## The lattice parameter a, maximum zone-centre phonon frequency without LO shift and minimum optical phonon frequency of crystals of space group P4mm

Here are 7 crystals of space group P4mm, each with its lattice parameter a, maximum zone-centre phonon frequency without LO shift and minimum optical phonon frequency as calculated using PBE+D3 in SIESTA.

| crystal | a (Å) | max. phonon at Γ, no LO shift (cm⁻¹) | min. optical phonon at Γ (cm⁻¹) |
|---|---|---|---|
| K2Ag2TeSe | 4.677 | 136.34 | 20.94 |
| Na2Ag2TeSe | 4.375 | 195.59 | 53.81 |
| Li2Ag2TeSe | 4.163 | 309.60 | 53.21 |
| Bi2IBrO2 | 4.029 | 437.92 | 53.66 |
| Sb2IBrO2 | 3.916 | 445.39 | 23.27 |
| In2IBrO2 | 3.881 | 554.45 | −72.85 |
| As2IBrO2 | 3.696 | 459.11 | −128.86 |

Where the maximum zone-centre phonon frequency without LO shift is higher, the lattice parameter a is usually smaller. The trend is not without exceptions. The maximum zone-centre phonon frequency without LO shift of In2IBrO2 is higher than that of As2IBrO2, 554.45 cm⁻¹ compared with 459.11 cm⁻¹, but the lattice parameter a of In2IBrO2 is larger: 3.881 Å against 3.696 Å. Those 3 crystals that contain selenium come out at 4.405 Å for the mean lattice parameter a, and the remaining crystals at 3.881 Å.

In the table of phonon frequencies, a negative value stands for an imaginary frequency, which means the structure is not stable in this form.